**Calculated density and mean nearest-neighbour distance for crystals that contain ruthenium**

The table below lists the density and mean nearest-neighbour distance of 16 crystals that contain ruthenium, calculated with r2SCAN in VASP. The mean atomic mass column is derived from the formula of each crystal, not calculated.

```
crystal            density (g/cm³)  mean atomic mass (u)  mean nearest-neighbour distance (Å)
RuS2 (Pnnm)                   5.95                 55.06                                2.265
Ru3Mo (P3m1)                 11.76                 99.79                                2.667
LuRu2Si2 (I4/mmm)             8.88                 86.66                                2.516
RuWCN (P6_3mc)               12.25                 77.73                                2.055
Co3Ru2Si10 (R-3m)             5.44                 43.99                                2.291
Ti5AlRuC3 (R3m)               5.30                 40.34                                2.237
Co5RuW2 (Amm2)               13.46                 95.43                                2.500
Ta2RuOs (Imm2)               16.91                163.30                                2.693
Nb2RuN3 (P-62m)               8.54                 54.82                                2.195
TiNb2Ru3 (P4/mmm)             9.70                 89.48                                2.695
TaRuWMo (F-43m)              14.90                140.45                                2.729
RuWMo2 (Heusler)             12.90                119.20                                2.711
PtRuSiGe (P2_1)              11.71                 99.22                                2.528
Sr2LaRuO6 (R-3)               5.74                 51.12                                2.117
TiVRu2 (Heusler)              8.99                 75.24                                2.623
HfRu2N3 (P-3m1)              11.44                 70.44                                2.159
```

The mean nearest-neighbour distance ranges from 2.055 Å for RuWCN to 2.729 Å for TaRuWMo. The mean nearest-neighbour distance and the mean atomic mass tend to rise together: where the mean nearest-neighbour distance is larger, the mean atomic mass is usually higher too. An exception: Co3Ru2Si10 has a larger mean nearest-neighbour distance than RuWCN (2.291 Å and 2.055 Å), but the mean atomic mass of Co3Ru2Si10, 43.99 u, is lower than that of RuWCN, 77.73 u. Compare Ta2RuOs and TiNb2Ru3. Their mean nearest-neighbour distances are close (2.693 Å and 2.695 Å), while their mean atomic masses are not (163.30 u and 89.48 u). These results say nothing about whether each crystal can be made, and some of the crystals are known only from calculations.